# Table of density of states near the Fermi level and work function for films with (11-20) faces

The table below lists the density of states near the Fermi level and work function of 13 films with (11-20) faces, all of which I calculated with LDA in SIESTA 5.4.2.

```
crystal          crystal structure                     film  DOS within 0.2 eV of the Fermi level (states/eV per atom)  work function (eV)
AuPt(11-20)                WC type                    4.2 Å                                                       1.16                 5.3
AlInSbN(11-20)                 R3m                    5.8 Å                                                       0.16                 4.7
Cd2NF(11-20)                  R-3m                    5.2 Å                                                       0.49                 4.7
CoCu(11-20)                WC type                    7.4 Å                                                       1.14                 4.6
Al3Ir(11-20)              P6_3/mmc                    8.6 Å                                                       0.28                 4.5
Ni3Cu2Ru(11-20)                  –   7 Å, Ru at the surface                                                       1.45                 4.5
In2Bi3(11-20)                    –  12 Å, In at the surface                                                       0.67                 3.8
LiPt(11-20)                      –   8 Å, Li at the surface                                                       0.53                 3.7
TiS(11-20)                 WC type                    9.7 Å                                                       0.89                 3.6
NaTiAsCl(11-20)                R3m                    3.5 Å                                                       0.91                 3.5
CaSiGe(11-20)                  R3m                   11.7 Å                                                       0.25                 3.1
Ti2C(11-20)                   R-3m                    4.6 Å                                                       1.00                 2.9
Ti(11-20)                      hcp                    4.3 Å                                                       1.91                 2.9
```

I find no clear connection between work function and density of states near the Fermi level among these crystals. Taking only the 4 crystals that contain titanium, I get a mean work function of 3.2 eV. For the rest the mean is 4.3 eV.